# Table of maximum atomic spin moment, density and mean nearest-neighbour distance for crystals that contain phosphorus

The maximum atomic spin moment, density and mean nearest-neighbour distance of 9 crystals that contain phosphorus follow. They were calculated with VASP, using PBE. Mean atomic mass comes from the chemical formula alone, not from the calculations.

```
crystal     structure  mean atomic mass (u)  max. spin moment of an atom (μB)  density (g/cm³)  mean nearest-neighbour distance (Å)
Nb4CoP         P4/mcc                 76.92                              0.00              8.1                               2.5655
MgCo6P4         P-6m2                 45.62                              0.00              6.7                               2.2766
LuCo3P2        P6/mmm                 68.95                              0.10              8.9                               2.3744
Co2P            P-62m                 49.61                              0.82              7.7                               2.2061
TaMnP2          P-3m1                 74.46                              2.11              8.6                               2.3951
Fe3Co3AsP2         Pm                 53.47                              2.13              7.8                               2.2544
Fe3Rh3AsP2         Pm                 68.13                              2.41              8.7                               2.3495
K2Mn2AsP         P4mm                 48.99                              3.29              2.8                               2.7166
Mn2CoAuP2      Pmn2_1                 71.29                              3.49              8.6                               2.3431
```

There is no clear link between the density and the maximum atomic spin moment in these data. Measured volumes are usually slightly smaller than those from PBE. Measured densities are correspondingly slightly higher.